Take 11 crystals with the cubic perovskite structure. Their longitudinal speed of sound, elastic constant C11, mean nearest-neighbour distance and shear modulus, as listed below, were obtained from PBE calculations in SIESTA 5.4.2.

```
crystal,longitudinal speed of sound (km/s),C11 (GPa),mean nearest-neighbour distance (Å),shear modulus (GPa)
KPdF3,4.86,127,2.3193,20
KCoF3,5.65,122,2.2146,31
RuPbO3,5.22,257,2.1644,63
SnPbO3,5.34,261,2.2503,82
AlInO3,7.00,278,2.0181,89
BaTaO3,5.89,338,2.2321,93
SrFeO3,7.01,253,2.0863,93
CaTiO3,9.10,331,2.1055,107
KNbO3,8.36,370,2.1817,112
KTaO3,7.19,413,2.1771,124
YAlO3,8.63,377,2.0160,143
```

In the table, KTaO3 has the highest elastic constant C11. That value is 413 GPa. At the other end sits KCoF3, with 122 GPa. Put the elastic constant C11 next to the shear modulus. Where the elastic constant C11 is higher, the shear modulus is mostly higher as well. Not every pair follows this. For SnPbO3, the elastic constant C11 is 261 GPa, above the 253 GPa of SrFeO3. But the shear modulus of SnPbO3 is 82 GPa, which is lower than the 93 GPa of SrFeO3.